### Log entry: volume per atom and effective hole mass of crystals of four elements

I calculated the volume per atom and effective hole mass of 7 crystals of four elements with HSE12s in the unnamed code, and the table below lists the results.

| crystal | volume per atom (Å³) | hole mass (mₑ) |
|---|---|---|
| Ga2Cu2Te3S (C2) | 25.35 | 0.297 |
| GaCuTeS (Cc) | 23.05 | 0.337 |
| AlGaAu2O4 (R-3m) | 11.43 | 0.369 |
| Ga2Cu2TeS3 (C2) | 21.01 | 0.426 |
| Mg2SiGeSe6 (R3) | 21.56 | 0.478 |
| YScAg2S4 (Cmm2) | 20.61 | 0.574 |
| AlGaCu2O4 (R-3m) | 10.33 | 2.425 |

The volume per atom and the effective hole mass tend to move in opposite directions in this table, although a few rows break the pattern. Mg2SiGeSe6 and AlGaAu2O4 do not fit the trend: volume per atom 21.56 Å³ against 11.43 Å³, yet effective hole mass 0.478 mₑ against 0.369 mₑ, so the effective hole mass of Mg2SiGeSe6 is larger. Taking only the 4 crystals that contain sulfur, I get a mean effective hole mass of 0.408 mₑ. The others give 1.091 mₑ.